## Calculated effective electron mass, shear modulus, longitudinal speed of sound and bulk modulus for crystals of 5 elements

What follows is a table of 6 crystals of 5 elements. For each, the effective electron mass, shear modulus, longitudinal speed of sound and bulk modulus come from calculations with PBEsol, carried out in VASP 6.6.1.

| crystal | structure | electron mass (mₑ) | shear modulus (GPa) | longitudinal speed of sound (km/s) | bulk modulus (GPa) |
|---|---|---|---|---|---|
| Mg2ZnAl3Sb3Te3 | Cm | 0.10 | 20.7 | 4.15 | 46.4 |
| ZnAlCdAgS4 | I-4 | 0.18 | 23.2 | 4.89 | 72.1 |
| BaSrZnTeO6 | F-43m | 0.21 | 66.6 | 5.85 | 135.4 |
| NaSrLiGeS4 | I-4 | 0.52 | 16.8 | 4.52 | 39.8 |
| BaSrHfTiO6 | F-43m | 0.60 | 108.6 | 6.82 | 178.0 |
| NaLi2TaSe3S | Cm | 1.45 | 3.7 | 2.18 | 9.4 |

Of all the crystals in the table, NaLi2TaSe3S has the largest effective electron mass, at 1.45 mₑ, and Mg2ZnAl3Sb3Te3 has the smallest, at 0.10 mₑ. Knowing the bulk modulus of a crystal here tells us little about its effective electron mass. On average, the effective electron mass is 0.16 mₑ for the 3 crystals that contain zinc and 0.86 mₑ for the remaining ones.